**Calculated shear modulus and density of crystals of space group C2**

Here we consider 15 crystals of space group C2 and report their shear modulus and density, which were calculated at the rigid-ion Morse level with LAMMPS.

| crystal | shear modulus (GPa) | density (g/cm³) |
|---|---|---|
| Zr6SiGeO16 | 116 | 5.603 |
| ZnSi2GeO7 | 81 | 4.438 |
| SiSn3O8 | 62 | 5.737 |
| TiGe4SnO12 | 59 | 4.496 |
| Ca2ZnCoSi4O12 | 58 | 3.771 |
| Mg3ZnSi4O12 | 57 | 3.319 |
| Ca2SiGeSn2O10 | 46 | 4.669 |
| Mg3ZnGe4O12 | 43 | 4.505 |
| MgZn5O6 | 37 | 5.275 |
| MgZn3Ge4O12 | 28 | 4.519 |
| Si6GeSnO16 | 27 | 2.873 |
| Si3SnO8 | 22 | 3.100 |
| SiO2 | 19 | 1.863 |
| Ti2GeO6 | 19 | 2.641 |
| ZrSi2GeO8 | 12 | 2.989 |

A higher density generally goes along with a higher shear modulus in this set. Among the departures from this tendency is MgZn5O6. Its density of 5.275 g/cm³ exceeds the 4.438 g/cm³ of ZnSi2GeO7, whereas its shear modulus (37 GPa) is lower than the 81 GPa found for ZnSi2GeO7.